### Values of maximum atomic spin moments for crystals of three elements

Calculations with PBE in CP2K 2026.2 yield the maximum atomic spin moments of the 10 crystals of three elements in the table. The crystal structures had been relaxed beforehand with PBEsol. The mean atomic mass is not a result of the calculations but follows from the formula.

| crystal | mean atomic mass (u) | max. spin moment of an atom (μB) |
|---|---|---|
| TiVO4 (Pnc2) | 27.1 | 1.087 |
| Ti3Ni3O8 (R-3m) | 32.0 | 1.409 |
| NbVO4 (I4_1md) | 34.6 | 1.883 |
| HfVO4 (R-3m) | 48.9 | 1.242 |
| ZrAlFe4 (Pmma) | 56.9 | 1.907 |
| MnFeNi6 (P4/mmm) | 57.9 | 3.525 |
| Ba3Mn2S8 (R-3m) | 59.9 | 1.881 |
| VAlSe3 (R32) | 63.0 | 2.378 |
| HfMn6Sn6 (P6/mmm) | 93.9 | 2.538 |
| Mn2Cd3Te5 (R-3m) | 108.5 | 4.609 |

As a tendency, crystals whose maximum atomic spin moment is larger also have a higher mean atomic mass. The tendency does not hold for ZrAlFe4 and Ba3Mn2S8: the maximum atomic spin moment of ZrAlFe4 is larger (1.907 μB against 1.881 μB), but its mean atomic mass, 56.9 u, is lower than that of Ba3Mn2S8, 59.9 u. MnFeNi6 likewise departs from the trend. With a larger maximum atomic spin moment than VAlSe3 (3.525 μB against 2.378 μB), it has a mean atomic mass that is lower, 57.9 u against 63.0 u. Among the crystals, 4 contain manganese. Their mean maximum atomic spin moment is 3.138 μB, that of the others 1.651 μB.